## Crystals of three elements: calculated effective hole mass and minimum direct gap

The table below lists the effective hole mass and minimum direct gap of 11 crystals of three elements, calculated with GLLB-SC in GPAW. The crystal structures used here had been relaxed beforehand with LDA. The mean atomic mass column needs no calculation, since it is fixed by the formula of each crystal.

```
crystal,structure,hole mass (mₑ),mean atomic mass (u),minimum direct gap (eV)
Si2Ge3Sn,Imm2,0.13,65.46,0.8
Zn5CdTe6,C222,0.27,100.41,1.0
Zn6TeSe5,R3,0.32,76.23,2.3
ZrPtGe,half-Heusler,0.37,119.64,2.3
Si7SnC8,P3m1,0.67,25.71,3.0
HfSi7C8,P3m1,0.88,29.45,2.4
HfSiC2,P3m1,1.14,57.65,2.5
TiSi5N8,I-4,1.46,21.45,4.5
TiPbO4,Cmmm,1.79,53.18,2.6
HfSi5N8,I-4,2.21,30.78,5.9
TaSbO5,Pm,2.33,54.67,4.3
```

Si2Ge3Sn and HfSi5N8 mark the lower and upper limits of the minimum direct gap, with 0.8 eV and 5.9 eV respectively. Where the effective hole mass is larger, the minimum direct gap is usually larger too. Compare HfSiC2 and Si7SnC8. The effective hole mass of HfSiC2 (1.14 mₑ) is larger than that of Si7SnC8 (0.67 mₑ), but the minimum direct gap of HfSiC2 (2.5 eV) is smaller than that of Si7SnC8 (3.0 eV).